This table summarizes calculated values of mean nearest-neighbour distance, minimum direct gap and formation energy for 13 crystals of space group Cmcm. Each value comes from r2SCAN, as implemented in VASP.

\begin{tabular}{lrrr}
\hline
crystal & mean nearest-neighbour distance (Å) & minimum direct gap (eV) & formation energy (eV/atom) \\
\hline
CuI & 2.6934 & 0.814 & -0.028 \\
CaCo2O4 & 1.9620 & 0.880 & -1.815 \\
NaCuO2 & 1.9474 & 1.148 & -1.168 \\
CrAg2O4 & 1.8420 & 1.187 & -1.124 \\
Ag2S & 2.4430 & 1.614 & -0.132 \\
Ga2O3 & 1.9560 & 2.245 & -1.835 \\
InPbI3 & 3.2762 & 2.267 & -0.810 \\
CsCuCl2 & 2.5714 & 2.450 & -1.415 \\
TlI & 3.3448 & 2.526 & -0.872 \\
TlCdI3 & 3.1011 & 2.582 & -0.867 \\
NaBBr4 & 2.1868 & 4.870 & -1.076 \\
Al2O3 & 1.8612 & 5.611 & -3.079 \\
MgSO4 & 1.5576 & 6.732 & -2.153 \\
\hline
\end{tabular}

In most cases, a crystal with a larger mean nearest-neighbour distance than another also has a higher formation energy. Not every pair follows this pattern. Although CaCo2O4 has a larger mean nearest-neighbour distance than CrAg2O4, 1.9620 Å versus 1.8420 Å, its formation energy of −1.815 eV/atom is lower than that of CrAg2O4, which is −1.124 eV/atom.